The following values are calculated, not measured: formation energy and mean nearest-neighbour distance for 8 crystals that contain gold, obtained with PBEsol in GPAW. The mean atomic mass follows from the formula alone and was not calculated.

```
crystal,structure,mean atomic mass (u),formation energy (eV/atom),mean nearest-neighbour distance (Å)
AuAs3,P4/mmm,105.43,0.097,2.63
AgAuCl2,R-3m,93.94,-0.105,2.73
InAu2Sb3,P3m1,145.67,0.054,2.70
AgAu4Sb,P-6m2,169.59,0.033,2.75
AuBi,P4/mmm,202.97,0.042,3.11
InAu9Sn2,P-6m2,177.08,0.043,2.77
AuBiSeS,R3m,129.25,-0.122,2.75
Cu2AgAu,P4/mmm,107.98,-0.002,2.68
```

As a rule, though not without exceptions, a higher mean atomic mass goes together with a larger mean nearest-neighbour distance in this table. One departure from the trend: Cu2AgAu has a higher mean atomic mass than AgAuCl2 (107.98 u versus 93.94 u), while its mean nearest-neighbour distance is smaller (2.68 Å versus 2.73 Å).